The table lists 10 point defects in crystals that contain gallium with their distance to the site's neighbours, maximum gap near the Fermi level and change in volume per atom. Every value comes from my PBEsol calculations in the unnamed code.

| crystal | crystal structure | defect | mean distance to neighbours (Å) | max. gap near the Fermi level (eV) | change in volume (%) |
|---|---|---|---|---|---|
| AlGaIn2As2P2 | Fmm2 | Sn-doped, cell of 32 atoms | 2.6199 | 0.365 | 2.3 |
| Ga2Te3 | I4_1md | Si-doped, cell of 30 atoms | 2.5794 | 0.474 | -0.8 |
| Ga5In2P7 | Imm2 | 20% Hg | 2.5002 | 0.411 | 2.6 |
| GaAs | wurtzite | Li-doped, cell of 36 atoms | 2.4375 | 0.452 | -0.3 |
| AlGa3SbAsP2 | Aem2 | Si-doped, cell of 32 atoms | 2.3417 | 0.390 | -0.5 |
| Al2Ga4P5N | C2 | 8.33% Ge | 2.2793 | 0.458 | 0.4 |
| GaN | wurtzite | 4.17% O, +2% biaxial strain in the (0001) plane | 2.0469 | 1.507 | 0.5 |
| Al2GaInN4 | P-42m | C-doped, cell of 32 atoms | 2.0272 | 1.171 | 0.9 |
| Al2Ga2As3P | P-4m2 | C-doped, cell of 32 atoms | 2.0082 | 0.888 | -3.5 |
| ZnGa2O4 | spinel | Ni-doped, cell of 28 atoms | 1.9554 | 0.475 | -0.2 |

There is a loose tendency for crystals with a larger distance to the site's neighbours to have a smaller maximum gap near the Fermi level. One case that goes against this is Si-doped Ga2Te3 and Si-doped AlGa3SbAsP2: Si-doped Ga2Te3 has the larger distance to the site's neighbours of the two (2.5794 Å against 2.3417 Å), yet its maximum gap near the Fermi level of 0.474 eV is larger than the 0.390 eV of Si-doped AlGa3SbAsP2.